**Band gap and effective electron mass for crystals that contain oxygen**

Covered here: 13 crystals that contain oxygen, each with its band gap and effective electron mass as calculated by LDA in VASP.

```
crystal,structure,band gap (eV),electron mass (mₑ)
NaNbBi2O6,P4mm,0.96,0.39
MgSi2O4,Imma,1.26,0.57
Li2TiMoO6,R-3,1.72,0.52
Ba6Na2TaBiO12,R-3,2.27,0.83
LaScAlInO6,R3,2.90,0.45
BaCaScTaO6,F-43m,3.07,0.53
RbLaO2,R-3m,3.17,0.65
Ba4Zr3HfO12,Im-3m,3.19,0.46
LaYO3,Cm,3.21,1.08
Al3InO6,C2/m,3.40,0.36
LaLuAl2O6,P-3m1,3.57,0.40
ScGa3O6,R3,3.57,0.33
Li2SiGeO5,Cc,4.22,0.57
```

Between band gap and effective electron mass, the table shows no evident link.